Calculated data: surface energy and work function of 9 films with (100) faces. Method: PBE. Program: SIESTA.

| crystal | crystal structure | film | surface energy (J/m²) | work function (eV) |
|---|---|---|---|---|
| TiTaSi2(100) | Immm | 7.1 Å | 2.1 | 3.8 |
| TiAg(100) | P4/nmm | 7.3 Å | 1.7 | 3.2 |
| AlCoAg(100) | I4mm | 7.3 Å | 2.0 | 3.7 |
| Ni2Ge(100) | Pnma | 10.3 Å | 1.5 | 4.4 |
| ZrNiSi2(100) | Pmn2_1 | 3.9 Å | 1.6 | 4.1 |
| Sc3GaIn2N6(100) | C2/m | 4.8 Å | 1.9 | 3.7 |
| TiNbSi2Ge2(100) | C2 | 6.5 Å | 1.7 | 4.1 |
| MoAs(100) | Pnma | 12.1 Å | 2.0 | 4.6 |
| Al2NiPt(100) | Pmn2_1 | 4.1 Å | 1.8 | 4.5 |

Surface energy ranges from 1.5 J/m² for Ni2Ge(100) to 2.1 J/m² for TiTaSi2(100). Work function says little about surface energy in this set. No clear pattern shows. Mean surface energy: 1.6 J/m² for the 3 crystals that contain nickel, 1.9 J/m² for the rest.